**Films with (110) faces: calculated ionisation energy and minimum direct gap**

The table that follows reports the ionisation energy and minimum direct gap of 7 films with (110) faces, each calculated with rev-vdW-DF2 in CP2K 2026.2. All structures had previously been relaxed with r2SCAN, a different method from the one used for the properties.

| crystal | crystal structure | film | ionisation energy (eV) | minimum direct gap (eV) |
|---|---|---|---|---|
| Cs2YAgF6(110) | Fm-3m | 13.3 Å | 5.9 | 2.5 |
| SrSe(110) | rock salt | 13.2 Å | 4.3 | 1.7 |
| CsYHgSe3(110) | Cmcm | 12.2 Å | 5.2 | 1.9 |
| ZnSnSb2(110) | I-42d | 4.5 Å | 4.9 | 0.8 |
| Si2GeC(110) | I-42d | 3.5 Å | 5.1 | 1.1 |
| SiO2(110) | C222_1 | 4.3 Å | 8.5 | 5.5 |
| TaC(110) | zinc blende | 6.8 Å | 4.5 | 0.2 |

Crystals with a higher ionisation energy tend to have a larger minimum direct gap as well. The trend does not hold for ZnSnSb2(110) and SrSe(110). Although the ionisation energy of ZnSnSb2(110), 4.9 eV, is higher than that of SrSe(110), 4.3 eV, its minimum direct gap is smaller, at 0.8 eV against 1.7 eV.